**Table: work function and surface energy for films with (10-11) faces**

The table below lists the work function and surface energy of 13 films with (10-11) faces, which I calculated with PBE in VASP.

```
crystal            crystal structure    film  work function (eV)  surface energy (J/m²)
Ti2O(10-11)                CdI2 type  11.4 Å                 3.5                   1.56
AlCo(10-11)                     R-3m   4.7 Å                 4.5                   1.26
Al4Co(10-11)                    R-3m   9.8 Å                 4.1                   1.10
Al4Ni(10-11)                    R-3m   4.9 Å                 4.2                   1.09
CuAu4(10-11)                    R-3m   5.0 Å                 5.1                   0.85
MgAl4(10-11)                    R-3m   5.0 Å                 4.0                   0.80
AlAg(10-11)                     R-3m   7.7 Å                 4.1                   0.79
Ag2Au(10-11)               CdI2 type   7.2 Å                 4.8                   0.73
Ag2O(10-11)                CdI2 type  12.1 Å                 5.2                   0.50
LaAl2Pb2(10-11)                P-3m1   7.3 Å                 3.9                   0.33
Ga3Ge2(10-11)                   R-3m   5.3 Å                 4.0                   0.32
Sb(10-11)                       R-3m   7.2 Å                 4.5                   0.24
GeBi2Te2S2(10-11)               R-3m   3.5 Å                 4.3                   0.23
```

In this set, the surface energy and the work function appear to vary independently of each other. The surface energy ranges from 0.23 J/m² for GeBi2Te2S2(10-11) up to 1.56 J/m² for Ti2O(10-11).